**Crystals of three elements: computed Young's modulus and formation energy**

The table lists 13 crystals of three elements. For each, it gives the Young's modulus and formation energy. The values were calculated with PET-OMat-S in UPET.

| crystal | structure | Young's modulus (GPa) | formation energy (eV/atom) |
|---|---|---|---|
| Ti2Al9W | P4/mmm | 131.10 | -0.23 |
| TaCo4W | F-43m | 304.04 | -0.10 |
| Co3AuSn4 | C2/m | 97.14 | -0.07 |
| Mn3Fe3Ge2 | Pmmm | 228.96 | -0.10 |
| Fe3NiSi2 | Amm2 | 145.44 | -0.28 |
| Fe5Co4Ni | P4/mmm | 146.77 | -0.03 |
| NiIr2Si6 | P-3m1 | 98.98 | -0.44 |
| MnFe2Ni | P4mm | 204.20 | 0.02 |
| HfTaSi | P3_212 | 189.41 | -0.30 |
| Fe2CoAg | Pmmm | 114.85 | 0.23 |
| YIrC2 | Amm2 | 194.50 | -0.35 |
| Th2Sn3Bi3 | R-3m | 47.85 | -0.36 |
| Ni7RuSi8 | Cm | 183.88 | -0.49 |

Fe2CoAg had the highest formation energy in the table, 0.23 eV/atom. Ni7RuSi8 had the lowest, -0.49 eV/atom. In these crystals, the formation energy did not follow the Young's modulus in any clear way. Co3AuSn4 and NiIr2Si6 had nearly the same Young's modulus, 97.14 GPa and 98.98 GPa. Their formation energy differed clearly: -0.07 eV/atom against -0.44 eV/atom. Among the crystals that contain cobalt, 4 in all, the formation energy averaged 0.01 eV/atom. The remaining crystals averaged -0.28 eV/atom.